### Defect formation energy and maximum shift of a host atom of point defects in crystals that contain platinum

Below are defect formation energy and maximum shift of a host atom for 11 point defects in crystals that contain platinum. These are calculated values, obtained with PET-MAD-S 1.6 in UPET.

```
crystal,crystal structure,defect,defect formation energy (eV),max. shift of a host atom (Å)
YGa3Pt,I-4m2,"Ga vacancy (4-fold site), cell of 24 atoms",0.2,0.6
Pt2Si3,P6_3/mmc,"Pt-on-Si antisite (4-fold site), cell of 30 atoms",-0.6,0.5
Al3NiPt,Cm,"N interstitial, −0.5% biaxial strain in the (11-20) plane, cell of 31 atoms",0.1,0.3
AlIn5Pt3,P3m1,"Al vacancy, cell of 35 atoms",1.9,0.3
ZrPtSi,Pnma,"N interstitial, cell of 25 atoms",-0.1,0.3
PtIrSiGe,Pmc2_1,"Ir-on-Si antisite, cell of 32 atoms",2.8,0.2
PdPt5Si5Ge,P4mm,"Si vacancy (site 3 of 5), cell of 47 atoms",0.4,0.2
ScTi2Pt9,P4/mmm,"B interstitial, cell of 25 atoms",0.7,0.2
ThPt2,cubic Laves,"Th-on-Pt antisite, cell of 24 atoms",6.2,0.2
Hf2PtIrSi2,Pmc2_1,"Si-on-Ir antisite, cell of 24 atoms",2.2,0.2
LiAl2Pt,Heusler,"Al-on-Pt antisite, cell of 32 atoms",3.3,0.1
```

For the Th-on-Pt antisite in ThPt2 the defect formation energy is 6.2 eV, the highest value here. For the Pt-on-Si antisite in Pt2Si3 it is -0.6 eV, the lowest value. In most cases, the crystal with the larger maximum shift of a host atom has the lower defect formation energy. An exception: the Ga vacancy in YGa3Pt has a larger maximum shift of a host atom than the N interstitial in ZrPtSi (0.6 Å against 0.3 Å), yet its defect formation energy of 0.2 eV is higher than the -0.1 eV of the N interstitial in ZrPtSi. The Al vacancy in AlIn5Pt3 is another exception. It has the larger maximum shift of a host atom (0.3 Å against 0.2 Å for the Si vacancy in PdPt5Si5Ge), but its defect formation energy is higher: 1.9 eV against 0.4 eV. Defect energies are given for neutral defects. Atoms are exchanged with the pure elements.